**Calculated formation energy, density and mean nearest-neighbour distance of crystals that contain oxygen**

We consider 16 crystals that contain oxygen. Their formation energy, density and mean nearest-neighbour distance, given in the table, are results of PBE+D3(BJ)-ATM calculations carried out in the unnamed code. Calculations of this kind leave open whether every one of these crystals can be made, and some of them exist only on paper.

```
crystal,formation energy (eV/atom),density (g/cm³),mean nearest-neighbour distance (Å)
WO2 (P4_2/mnm),-1.8696,10.736,1.97
ZrHfO4 (P4/mmm),-3.4373,8.435,2.20
TiWO4 (Cmmm),-2.4280,7.507,1.98
TiWO4 (P-42_1m),-2.4279,7.468,1.97
LuBiS2O (P4/nmm),-1.7675,7.423,2.45
Ba2ZrHfO6 (P4/mmm),-3.3925,7.197,2.27
Ba2ZrSnO6 (P4/mmm),-2.8420,6.604,2.25
ZrNbO4 (P4/mmm),-2.8567,6.459,2.17
LaBiS2O (P4/nmm),-1.8699,6.289,2.52
AlGaIn2O6 (P-6m2),-2.0303,6.132,1.97
YBiS2O (P4/nmm),-1.8455,5.932,2.47
ScBiS2O (P4/nmm),-1.6691,5.583,2.41
ZrTiO4 (P4/mmm),-3.0756,5.535,2.13
ZrSiO4 (P4/mmm),-2.3386,5.286,2.07
GaPO4 (I-4),-2.1111,3.080,1.60
BPO4 (I-4),-2.3050,2.755,1.48
```

The density is highest for WO2, which reaches 10.736 g/cm³, and lowest for BPO4, which has 2.755 g/cm³. In this table, the density and the formation energy show no clear relation to each other.